Crystals of space group C2 that contain oxygen: density and electronic permittivity

The table lists density and electronic permittivity for 10 crystals of space group C2 that contain oxygen, all calculated with PBEsol in VASP 6.6.1.

```
crystal    density (g/cm³)  electronic relative permittivity
SiGe3O8              3.516                             2.768
CO2                  2.643                             2.800
Si2SnO6              3.549                             2.828
AlB2BiO6             4.168                             3.073
Cs3RbO4              4.638                             3.172
ZrTi2O6              2.476                             3.352
GeC3O8               3.688                             3.356
Ge2SnO6              4.524                             3.380
LuScSi2O7            4.933                             3.424
TiSn2O6              5.484                             4.338
```

On the whole, the crystals with a higher density are also those with a higher electronic permittivity, with some exceptions. Against the trend, the electronic permittivity of Si2SnO6 (2.828) is lower than that of ZrTi2O6 (3.352), even though the density of Si2SnO6 is higher, 3.549 g/cm³ against 2.476 g/cm³. The density is highest for TiSn2O6 (5.484 g/cm³) and lowest for ZrTi2O6 (2.476 g/cm³).